Below are 10 crystals of three elements. For each, the longitudinal speed of sound, Poisson's ratio and density were calculated. The calculations used PET-OMat-S in UPET.

| crystal | longitudinal speed of sound (km/s) | Poisson's ratio | density (g/cm³) |
|---|---|---|---|
| NiPtW2 (Pmm2) | 4.7 | 0.3354 | 17.669 |
| HfMoSi (Ima2) | 5.3 | 0.2935 | 10.163 |
| CoNiSn (P3m1) | 4.5 | 0.4040 | 9.452 |
| FeRu2Sn3 (Imma) | 4.9 | 0.2841 | 8.682 |
| NbV2Zn (Ama2) | 5.2 | 0.3861 | 7.217 |
| NbVN2 (Fdd2) | 9.3 | 0.2224 | 7.181 |
| AlCo2Ge2 (P-3m1) | 5.7 | 0.2978 | 7.039 |
| GaBN2 (P3m1) | 8.7 | 0.2779 | 5.117 |
| MgSiN2 (P3m1) | 9.3 | 0.2548 | 3.008 |
| Al8Si3C3 (C2/m) | 7.3 | 0.3418 | 2.521 |

- For NiPtW2, the density is 17.669 g/cm³. No other crystal here reaches that. At the other end stands Al8Si3C3, with 2.521 g/cm³.
- In most pairs of crystals, the one with the higher longitudinal speed of sound has the lower density.
- NbVN2 and Al8Si3C3 break the tendency. With 9.3 km/s, the longitudinal speed of sound of NbVN2 is higher than the 7.3 km/s of Al8Si3C3. Its density, 7.181 g/cm³, is higher than the 2.521 g/cm³ of Al8Si3C3.
- HfMoSi and FeRu2Sn3 form another exception. HfMoSi has the higher longitudinal speed of sound, 5.3 km/s against 4.9 km/s. Its density is nonetheless higher, 10.163 g/cm³ against 8.682 g/cm³.
- The mean density is 5.102 g/cm³ for the 3 crystals that contain nitrogen. It is 8.963 g/cm³ for the remaining ones.